The table lists the mean nearest-neighbour distance, density and formation energy of 11 crystals of space group P3m1, calculated with PBEsol in the unnamed code. The calculations do not produce the mean atomic mass. The formula determines it.

```
crystal	mean nearest-neighbour distance (Å)	density (g/cm³)	mean atomic mass (u)	formation energy (eV/atom)
CoIrRu	2.5546	15.29	117	0.091
HfWSi	2.5466	12.43	130	0.019
Zn3Hg3Te4Se2	2.6227	6.95	122	-0.283
Ga3SbAsN	2.2520	5.68	70	0.037
ScGa2InN4	1.9991	5.63	44	-0.652
In6SbAs5	2.6465	5.61	99	-0.159
Ga4PN3	1.9948	5.50	44	-0.348
ScAlIn4As5N	2.4415	5.12	77	-0.236
B2PN	1.6885	3.18	17	-0.320
SiPbC2O8	1.4973	3.16	32	-0.774
SiGe3O8	1.6719	2.60	31	-1.841
```

The formation energy ranges from -1.841 eV/atom for SiGe3O8 up to 0.091 eV/atom for CoIrRu. The formation energy and the density mostly increase together across the table. Compare ScAlIn4As5N and ScGa2InN4. The formation energy of ScAlIn4As5N is higher, -0.236 eV/atom against -0.652 eV/atom, yet its density of 5.12 g/cm³ is lower than the 5.63 g/cm³ of ScGa2InN4. The mean formation energy is -0.865 eV/atom over the 3 crystals that contain silicon and -0.234 eV/atom over the others.